This table holds calculated volume per atom and minimum optical phonon frequency for 8 crystals of space group I-4m2. The calculations used PBEsol and were run in the unnamed plane-wave code.

| crystal | volume per atom (Å³) | min. optical phonon at Γ (cm⁻¹) |
|---|---|---|
| RbKCuBr4 | 36.51 | -39.27 |
| Al3Ga2Sb5 | 28.93 | 44.17 |
| Zn3Te2Se | 25.99 | 50.68 |
| Si2Ge3Sn | 23.47 | 60.29 |
| Al3Ga2P5 | 20.34 | 77.81 |
| Ge4C | 17.88 | 57.74 |
| SiGe | 16.62 | 104.50 |
| VWO4 | 10.18 | 152.02 |

The volume per atom is largest for RbKCuBr4 (36.51 Å³) and smallest for VWO4 (10.18 Å³). Crystals with a higher minimum optical phonon frequency mostly have a smaller volume per atom. The tendency does not hold for Si2Ge3Sn and Ge4C. With 60.29 cm⁻¹ against 57.74 cm⁻¹, Si2Ge3Sn has the higher minimum optical phonon frequency, but its volume per atom, 23.47 Å³, is larger than that of Ge4C, 17.88 Å³.

In the phonon table, I list imaginary frequencies as negative numbers. A negative entry therefore means that the structure is not stable in this form.